Computed change in volume per atom and distance to the site's neighbours of point defects in crystals that contain niobium

The table below holds calculated values of change in volume per atom and distance to the site's neighbours for 15 point defects in crystals that contain niobium. All of them come from PBE runs in Quantum ESPRESSO.

```
crystal,crystal structure,defect,change in volume (%),mean distance to neighbours (Å)
Hf2Ti2NbC5,R3m,20% B,2.22,2.34
LiNbO3,R3c,25% Mn,1.99,2.21
NbVN2,P-6m2,25% Zr,1.77,2.26
NbAl10Mo,P312,"In-doped, cell of 36 atoms",1.56,2.89
Nb3S4,P6_3/m,"Se-doped, cell of 28 atoms",1.37,2.67
NbFeO4,Cmmm,"F-doped, cell of 36 atoms",1.24,2.22
TaNbP2,Imm2,16.7% Si,1.05,2.58
Ta2NbVC2,P3m1,25% Ti,0.94,2.15
Ta2NbVO10,Pm,10% N,0.93,2.02
NbP,I4_1md,"As-doped, −2% biaxial strain in the (001) plane, cell of 36 atoms",0.38,2.57
TiNbRu2,Heusler,12.5% Mo,0.23,2.81
Nb6AsP5,C2,5.56% Ti,-0.10,2.54
Nb3W,Pmmm,"16.7% Ta, −0.8% biaxial strain in the (100) plane",-0.11,2.82
NbAlO4,Cmmm,"Mo-doped, +2% biaxial strain in the (001) plane, cell of 24 atoms",-0.98,1.99
Li2NbMn3O8,C2/m,"Mg-doped, cell of 28 atoms",-0.99,2.10
```

Of all entries, Hf2Ti2NbC5 with 20% B reaches the largest change in volume per atom (2.22 %), while Mg-doped Li2NbMn3O8 stays at the smallest (-0.99 %). Knowing the change in volume per atom tells us little about the distance to the site's neighbours here.